The following table gives band gaps for 9 crystals that contain sulfur. The values were obtained with r2SCAN0, as implemented in VASP. Before these calculations, all structures had been relaxed with PBE. The mean atomic mass is derived from the composition and does not depend on the calculations.

```
crystal      structure  band gap (eV)  mean atomic mass (u)
Si3GeC2S2O2         P1          4.345                 27.70
Zr3HfS8           Pmm2          2.623                 59.05
RbLiSO            P3m1          2.932                 35.12
CsLiSO            P3m1          2.835                 46.98
Sc2GeSe2S2        Imm2          2.304                 54.94
Cu3TeS3Cl          R3m          2.605                 56.23
Be2SeS           P-4m2          4.381                 32.26
Cd3TeSeS          P3m1          1.719                 95.98
TaNbCu2S6       Pmc2_1          1.965                 59.33
```

In general, the band gap is smaller where the mean atomic mass is higher. Zr3HfS8 and Sc2GeSe2S2 run against this tendency. The mean atomic mass is 59.05 u for Zr3HfS8 and 54.94 u for Sc2GeSe2S2, but the band gap of Zr3HfS8, 2.623 eV, is larger than that of Sc2GeSe2S2, 2.304 eV. Be2SeS shows the largest band gap in the table, 4.381 eV, while Cd3TeSeS shows the smallest, 1.719 eV.